# Distance to the site's neighbours and change in volume per atom: results for point defects in crystals that contain selenium

We ran PBE calculations in VASP for 13 point defects in crystals that contain selenium. The table shows the resulting distance to the site's neighbours and change in volume per atom.

```
crystal      crystal structure                      defect  mean distance to neighbours (Å)  change in volume (%)
Pb6Se5S                   P2/m                    8.33% In                            3.027                -1.202
Cd3TeSe2                 P-3m1  Bi-doped, cell of 24 atoms                            3.118                 0.568
Sn2SeS3                   R-3m  Te-doped, cell of 24 atoms                            2.910                 2.605
In2Cu2Se3S                  C2                    8.33% As                            2.500                -0.163
Zn3Cd3Se2S4               P3m1  Al-doped, cell of 36 atoms                            2.342                 1.169
NaMo3Se3                P6_3/m   K-doped, cell of 28 atoms                            3.518                 2.979
Pb3SeS2                   Cmmm                    8.33% In                            2.978                -0.704
Zn3Se2S                   Imm2                      10% Sb                            2.584                 1.583
Hg2TeSe                    R3m  Al-doped, cell of 28 atoms                            2.532                -0.743
ZnCdSeS                   P3m1                    12.5% Br                            2.788                 3.363
Mg3SeO2                  P-3m1   N-doped, cell of 24 atoms                            2.160                -1.091
PtTeSe                   P-3m1  Rh-doped, cell of 24 atoms                            2.646                -0.503
Mg3Zn3SeS5                P3m1                        5% P                            2.454                 0.375
```

In this set, the distance to the site's neighbours does not follow the change in volume per atom in any clear way. The change in volume per atom is largest for ZnCdSeS with 12.5% Br, with 3.363 %, and smallest for Pb6Se5S with 8.33% In, with -1.202 %. Of the crystals, 4 contain zinc. Their mean change in volume per atom is 1.623 %, against 0.194 % for the others.